SevenNet-0 calculations in SevenNet gave the distance to the site's neighbours and substitution energy listed here for 12 strontium-doped crystals.

```
crystal,crystal structure,defect,mean distance to neighbours (Å),substitution energy (eV)
KLiTa2O6,R3,"Sr-doped, cell of 40 atoms",2.783,-2.164
K4HgP2,R-3m,"Sr-doped, cell of 28 atoms",3.618,-0.786
LiZnSb,Pmmn,"Sr-doped, +0.5% biaxial strain in the (100) plane, cell of 24 atoms",3.239,-0.765
KMgP,P4/nmm,"Sr-doped, cell of 24 atoms",3.569,-0.743
Ba5Si3,P4/ncc,"Sr-doped, cell of 32 atoms",3.728,-0.007
BaSnO3,cubic perovskite,"Sr-doped, cell of 40 atoms",2.924,0.071
CaSi2,R-3m,"Sr-doped, cell of 24 atoms",3.144,0.089
CaCuO2,P4/mmm,"Sr-doped, cell of 32 atoms",2.599,0.324
YMgAg,P-62m,"Sr-doped, cell of 27 atoms",3.368,0.362
CaNiH3,cubic perovskite,"Sr-doped, cell of 40 atoms",2.560,0.529
La2Ti2O7,Fd-3m,"Sr-doped, cell of 44 atoms",2.321,2.274
Sc2Si2O7,C2/m,"Sr-doped, cell of 33 atoms",2.551,2.803
```

- The largest distance to the site's neighbours belongs to Sr-doped Ba5Si3 at 3.728 Å, the smallest distance to the site's neighbours to Sr-doped La2Ti2O7 at 2.321 Å.
- Where the distance to the site's neighbours is larger, the substitution energy is usually lower.
- Sr-doped Ba5Si3 goes against this: its distance to the site's neighbours is larger than that of Sr-doped KLiTa2O6 (3.728 Å against 2.783 Å), yet its substitution energy is higher (−0.007 eV against −2.164 eV).

Only neutral defects are considered, and the pure elements serve as the source and sink for exchanged atoms.